**Crystals that contain gallium and their computed band gaps**

Using SIESTA with LDA, the band gaps were calculated for 13 crystals that contain gallium, and the table below presents them side by side. It should be kept in mind that the geometries come from a prior relaxation with PBE. Mean atomic mass is included for comparison, but it comes from the formula and not from the calculations.

| crystal | mean atomic mass (u) | band gap (eV) |
|---|---|---|
| Sc5GaN6 (P2/m) | 31.5 | 0.231 |
| ScGaO3 (R3c) | 32.5 | 3.432 |
| ScGaN2 (R-3m) | 35.7 | 1.351 |
| Sc2GaInN4 (I-4m2) | 41.3 | 1.528 |
| Al2GaInP4 (Pm) | 45.3 | 1.174 |
| AlGaAsN (R3m) | 46.4 | 0.000 |
| GaCuS2 (R3m) | 49.3 | 0.000 |
| GaP (R-3m) | 50.3 | 0.764 |
| AlGa2SbAs2 (Cm) | 73.0 | 0.209 |
| GaInAs2 (R3m) | 83.6 | 0.000 |
| AlGaInSb3 (P3m1) | 96.1 | 0.000 |
| GaNi5Hg4 (P4/m) | 116.6 | 0.000 |
| GaIn4Bi5 (R3m) | 157.4 | 0.000 |

A mean band gap of 1.635 eV is found for the 4 crystals that contain scandium, against 0.239 eV for all the rest. On the whole, the band gap and the mean atomic mass move in opposite directions: where the band gap is larger, the mean atomic mass is mostly lower, with some exceptions. Compare Sc2GaInN4 with Sc5GaN6: Sc2GaInN4 has the larger band gap, 1.528 eV against 0.231 eV, while its mean atomic mass of 41.3 u is higher than the 31.5 u of Sc5GaN6.